Below are the minimum optical phonon frequency and Young's modulus of 9 crystals that contain aluminium. All values were calculated with SevenNet-0 using SevenNet.

\begin{tabular}{lrr}
\hline
crystal & min. optical phonon at Γ (cm⁻¹) & Young's modulus (GPa) \\
\hline
Li3Al2GaO6 (C2/m) & 167 & 184.4 \\
Li2VAlO4 (P2/m) & 153 & 91.4 \\
Al5Co2Rh3 (C2/m) & 111 & 118.1 \\
YAl3In2N6 (Cm) & 86 & 168.2 \\
YAlNi4 (P-6m2) & 55 & 157.0 \\
Al2In3As5 (Cm) & 51 & 57.3 \\
AlGaInSb3 (Cm) & 49 & 37.7 \\
YZr3HfAlN2 (P3m1) & 41 & 112.3 \\
Sc2AlInN4 (P4/mmm) & -329 & 284.6 \\
\hline
\end{tabular}

Of all entries, Sc2AlInN4 has the highest Young's modulus, at 284.6 GPa, and AlGaInSb3 the lowest, at 37.7 GPa. There is no clear link between minimum optical phonon frequency and Young's modulus among these crystals. A mean Young's modulus of 188.4 GPa is found for the 3 crystals that contain nitrogen, against 107.7 GPa for the others. For the phonon frequencies tabulated here, a negative sign marks an imaginary mode, and an imaginary mode shows that the structure is not stable in its present form.